### Calculated maximum gap near the Fermi level and distance to the site's neighbours of magnesium-doped crystals

The table lists the maximum gap near the Fermi level and distance to the site's neighbours of 17 magnesium-doped crystals, calculated with PBEsol in VASP 6.6.1.

| crystal | crystal structure | defect | max. gap near the Fermi level (eV) | mean distance to neighbours (Å) |
|---|---|---|---|---|
| AlInP2 | R3m | Mg-doped, cell of 28 atoms | 1.401 | 2.526 |
| NaLiNb2O6 | R3 | Mg-doped, cell of 40 atoms | 2.759 | 2.151 |
| GaAlAs2 | P3m1 | Mg-doped, cell of 32 atoms | 0.831 | 2.538 |
| Al2Ga2SbAs3 | Fmm2 | Mg-doped, cell of 32 atoms | 0.501 | 2.602 |
| CaAgPO4 | Cmcm | Mg-doped, cell of 28 atoms | 1.604 | 2.026 |
| AlGa2N3 | I-4m2 | Mg-doped, cell of 30 atoms | 2.381 | 2.050 |
| Ga3InO6 | R3 | Mg-doped, cell of 40 atoms | 2.274 | 2.094 |
| LiTaO3 | R3c | Mg-doped, cell of 40 atoms | 3.556 | 2.117 |
| CdTe | wurtzite | Mg-doped, cell of 36 atoms | 0.769 | 2.789 |
| K2SnAs2S6 | P-3 | Mg-doped, cell of 33 atoms | 1.231 | 2.517 |
| CdS | zinc blende | Mg-doped, cell of 32 atoms | 1.132 | 2.451 |
| Zn3Cd2S5 | R3m | Mg-doped, cell of 30 atoms | 1.417 | 2.452 |
| ZnSnO3 | R32 | Mg-doped, cell of 40 atoms | 1.220 | 2.114 |
| NaHO | P2_1/m | Mg-doped, cell of 24 atoms | 1.870 | 2.443 |
| LiVPO5 | Pnma | Mg-doped, cell of 32 atoms | 1.887 | 2.079 |
| GaAl3As4 | Cm | Mg-doped, cell of 32 atoms | 1.314 | 2.566 |
| Sc2S3 | Fddd | Mg-doped, cell of 40 atoms | 0.839 | 2.581 |

No crystal in the table exceeds Mg-doped LiTaO3 in maximum gap near the Fermi level, at 3.556 eV, and none falls below Mg-doped Al2Ga2SbAs3, at 0.501 eV. Ordered by maximum gap near the Fermi level, the crystals fall roughly into the reverse order of distance to the site's neighbours. Compared with Mg-doped CaAgPO4, Mg-doped NaLiNb2O6 has a larger maximum gap near the Fermi level (2.759 eV against 1.604 eV) but a larger distance to the site's neighbours (2.151 Å against 2.026 Å), contrary to the trend. Averaged over the 3 crystals that contain lithium, the maximum gap near the Fermi level is 2.734 eV, against 1.342 eV for the rest.